The table lists the mean nearest-neighbour distance and minimum direct gap of 13 films with (010) faces, calculated with PBE in CP2K.

| crystal | crystal structure | film | mean nearest-neighbour distance (Å) | minimum direct gap (eV) |
|---|---|---|---|---|
| CaF2(010) | – | 8 Å, F at the surface | 2.24 | 5.63 |
| HfO2(010) | Pca2_1 | 10.1 Å | 2.04 | 3.72 |
| ZrHfO4(010) | Cmmm | 13.8 Å | 2.02 | 3.51 |
| TiO2(010) | Pnma | 7.5 Å | 1.83 | 3.24 |
| AlAgSeS(010) | Cc | 4.1 Å | 2.34 | 2.97 |
| Ca2BrF3(010) | – | 8 Å, Br at the surface | 2.38 | 2.32 |
| SiGeO4(010) | Cmmm | 12.3 Å | 1.82 | 1.97 |
| ScAlGaN3(010) | Imm2 | 4.4 Å | 2.08 | 1.93 |
| SrSiN2(010) | P2_1/c | 7.3 Å | 1.91 | 1.87 |
| Nb2O5(010) | Pmmn | 19.3 Å | 1.87 | 1.87 |
| Ge2TeS(010) | Cm | 8.1 Å | 2.52 | 1.21 |
| SnSiO4(010) | Cmmm | 9.7 Å | 1.87 | 1.03 |
| TaNO(010) | P2_1/c | 5.1 Å | 1.91 | 0.80 |

Comparing the minimum direct gap with the mean nearest-neighbour distance does not reveal any clear pattern here. For the mean nearest-neighbour distance, the extremes are Ge2TeS(010) at 2.52 Å and SiGeO4(010) at 1.82 Å.